### Computed minimum optical phonon frequency, maximum zone-centre phonon frequency without LO shift and lattice parameter a in crystals of space group P-4m2

The table below lists the minimum optical phonon frequency, maximum zone-centre phonon frequency without LO shift and lattice parameter a of 6 crystals of space group P-4m2. I calculated all values with r2SCAN+D3(BJ) in the unnamed plane-wave code.

| crystal | min. optical phonon at Γ (cm⁻¹) | max. phonon at Γ, no LO shift (cm⁻¹) | a (Å) |
|---|---|---|---|
| Zr3HfS8 | -74.0 | 388 | 4.38 |
| Ga3AlAs4 | 71.5 | 390 | 3.99 |
| YTaO4 | -175.8 | 684 | 3.56 |
| ScTaO4 | -135.3 | 696 | 3.48 |
| InAlN2 | 210.3 | 655 | 3.28 |
| GaAlN2 | 264.2 | 716 | 3.13 |

The largest lattice parameter a in the table belongs to Zr3HfS8 (4.38 Å), the smallest to GaAlN2 (3.13 Å). In most cases, the crystals whose maximum zone-centre phonon frequency without LO shift is higher are those whose lattice parameter a is smaller. Among the exceptions I count YTaO4 and InAlN2. Here the crystal with the higher maximum zone-centre phonon frequency without LO shift, YTaO4 (684 cm⁻¹ against 655 cm⁻¹), has the larger lattice parameter a (3.56 Å against 3.28 Å). In the table of phonon frequencies, a negative entry stands for an imaginary frequency. When I see one, I take it to mean that the structure is not stable in this form.